### Layer spacing and mean nearest-neighbour distance across a set of sheets that contain selenium

Using UPET with PET-OMAD-S+D3(BJ), I calculated the layer spacing and mean nearest-neighbour distance of 11 sheets that contain selenium, as listed below.

```
crystal                              form  layer spacing (Å)  mean nearest-neighbour distance (Å)
GeSnBi4Se8                       2 layers             13.026                                2.800
Sb2TeSeS             parallel, Te over Sb              9.548                                2.824
Bi2Se3                           2 layers              9.314                                2.864
Bi2TeSeS                         2 layers              9.308                                2.861
Bi4SeS5                          2 layers              9.017                                2.754
GaInTeSe             parallel, Se over Te              8.798                                2.609
Al2TeSe                          3 layers              8.063                                2.530
GaSe        turned 180°, Se over a hollow              7.656                                2.428
MoSe2                parallel, Se over Se              6.801                                2.503
MoSeS                            3 layers              6.033                                2.423
Mo3Se2S4                         2 layers              5.947                                2.406
```

The layer spacing ranged from 5.947 Å for Mo3Se2S4 up to 13.026 Å for GeSnBi4Se8. Crystals with a larger mean nearest-neighbour distance mostly had a larger layer spacing as well.

One exception was Bi2Se3: its mean nearest-neighbour distance was larger than that of GeSnBi4Se8 (2.864 Å against 2.800 Å), yet its layer spacing was smaller (9.314 Å against 13.026 Å). For the 3 crystals that contain molybdenum, the layer spacing averaged 6.260 Å, compared with 9.341 Å for the remaining ones.